Lattice parameter a and density of crystals of space group P6_3mc

The table lists the lattice parameter a and density of 16 crystals of space group P6_3mc, calculated with rev-vdW-DF2 in Quantum ESPRESSO.

| crystal | a (Å) | density (g/cm³) |
|---|---|---|
| MgIn2S4 | 3.9962 | 3.81 |
| PtS2 | 3.5658 | 7.46 |
| PbI2 | 4.5764 | 5.96 |
| SnS2 | 3.6964 | 4.36 |
| SnSeS | 3.7807 | 5.16 |
| PbBr2 | 4.4235 | 5.71 |
| PbS | 4.0967 | 7.39 |
| GaSe | 3.7864 | 4.97 |
| GePb4C3 | 3.8878 | 8.86 |
| ZnIn2S4 | 3.8938 | 4.35 |
| WTeS | 3.3527 | 8.92 |
| TiTe2 | 3.7511 | 6.15 |
| SiC | 3.0901 | 3.18 |
| PbSe | 4.1558 | 7.40 |
| PbTe | 4.4053 | 7.52 |
| MoTeSe | 3.4246 | 7.30 |

The largest lattice parameter a in the table belongs to PbI2, 4.5764 Å, the smallest to SiC, 3.0901 Å. Sorting by density leaves the lattice parameter a without any clear pattern. In the series PbS 4.0967 Å, PbSe 4.1558 Å, PbTe 4.4053 Å, one element moves down its group and the lattice parameter a rises at each step. Similar density does not mean similar lattice parameter a: PtS2 and PbTe have 7.46 g/cm³ and 7.52 g/cm³, but 3.5658 Å and 4.4053 Å.